## Maximum shift of a host atom, outward shift of the neighbours and maximum gap near the Fermi level for a set of point defects in crystals that contain germanium

Calculations with PBE in VASP gave the maximum shift of a host atom, outward shift of the neighbours and maximum gap near the Fermi level of 8 point defects in crystals that contain germanium, which are listed here.

```
crystal,crystal structure,defect,max. shift of a host atom (Å),mean outward shift of neighbours (Å),max. gap near the Fermi level (eV)
Si2GeN4,P2_1/m,"N vacancy (site 2 of 4), cell of 27 atoms",0.2,-0.07,1.326
Si2GeO6,C2,"Si-on-Ge antisite, cell of 36 atoms",0.2,-0.12,4.710
GeSnO4,I-4m2,"Ge vacancy, cell of 29 atoms",0.8,0.14,0.919
Si3GeSn2N8,Imm2,"Si-on-Sn antisite, cell of 28 atoms",0.2,-0.17,1.494
SiGeSn2O8,I-4,"O vacancy (next to 1 Ge), cell of 23 atoms",0.3,-0.31,0.989
Hf2SiGeO8,I-4,"O vacancy (next to 1 Si), cell of 23 atoms",0.2,-0.21,2.341
Si4GeSnN8,Pm,"Ge-on-Si antisite (site 2 of 4), cell of 28 atoms",0.1,0.08,2.541
Ge3N4,Fd-3m,"Ge vacancy (4-fold site), cell of 27 atoms",0.3,0.29,1.079
```

Where the maximum shift of a host atom is larger, the maximum gap near the Fermi level is usually smaller. The Si-on-Ge antisite in Si2GeO6 and the Ge-on-Si antisite in Si4GeSnN8 run against this tendency: the Si-on-Ge antisite in Si2GeO6 has the larger maximum shift of a host atom (0.2 Å against 0.1 Å), yet its maximum gap near the Fermi level is larger (4.710 eV against 2.541 eV). The largest maximum gap near the Fermi level in the table belongs to the Si-on-Ge antisite in Si2GeO6, at 4.710 eV. The smallest maximum gap near the Fermi level belongs to the Ge vacancy in GeSnO4, at 0.919 eV.